VASP was used with r2SCAN to calculate the minimum direct gap and formation energy of 11 crystals of space group R-3m. The table gives the results.

```
crystal	minimum direct gap (eV)	formation energy (eV/atom)
Pb5Se2S3	0.67	-0.676
CuBiF4	1.08	-1.960
Rb3Ag3As2	1.65	-0.440
ScAuO2	2.31	-2.460
LaMgPO	2.43	-2.295
MgCdO2	2.46	-2.089
NaYS2	3.54	-2.167
Mg2Sc3GaO8	4.38	-3.278
NaBiF4	5.02	-2.712
Cs2LiLuCl6	5.88	-2.430
NaScF4	6.86	-3.838
```

In minimum direct gap, NaScF4 leads the table with 6.86 eV. Pb5Se2S3 comes last with 0.67 eV. Crystals with a larger minimum direct gap mostly have a lower formation energy. NaYS2 is an exception. Its minimum direct gap is larger than that of ScAuO2, 3.54 eV against 2.31 eV. Yet its formation energy is higher, -2.167 eV/atom against -2.460 eV/atom. Split the table in two. The 3 crystals that contain sodium average 5.14 eV in minimum direct gap. The others average 2.61 eV.

Some of these crystals exist only on paper. Calculations of this kind do not show which can be made.